Density of states near the Fermi level and distance to the site's neighbours of point defects in crystals that contain platinum

This table holds density of states near the Fermi level and distance to the site's neighbours for 13 point defects in crystals that contain platinum. The values come from r2SCAN+SOC calculations in the unnamed code.

```
crystal      crystal structure                      defect  DOS within 0.4 eV of the Fermi level (states/eV per atom)  mean distance to neighbours (Å)
AlPt                     P2_13  Au-doped, cell of 64 atoms                                                       0.15                            2.667
Pt2Si                    P-62m                    8.33% Ni                                                       0.21                            2.715
PtSi                      Pnma                      25% Ag                                                       0.29                            2.743
AgPtBi2                  P-3m1  Sb-doped, cell of 36 atoms                                                       0.38                            2.836
Cu3Pt               Cu3Au type  Au-doped, cell of 32 atoms                                                       0.39                            2.625
In2Pt             antifluorite  Hg-doped, cell of 24 atoms                                                       0.40                            2.815
Al6Ni3PtRu2             P4/mmm                    16.7% Ge                                                       0.40                            2.801
PtBi2                     Pa-3                      25% Ag                                                       0.41                            2.928
Mg2TaPt3                P4/mmm  Zn-doped, cell of 24 atoms                                                       0.41                            2.780
ScInPdPt                 F-43m  Ge-doped, cell of 32 atoms                                                       0.45                            2.738
AlPt3               Cu3Au type  Pd-doped, cell of 32 atoms                                                       0.58                            2.746
PtMo3                    Pm-3n  Cu-doped, cell of 32 atoms                                                       0.91                            2.735
InPt7                    Fm-3m  Ge-doped, cell of 32 atoms                                                       0.93                            2.778
```

Across these entries, density of states near the Fermi level and distance to the site's neighbours vary without a clear connection.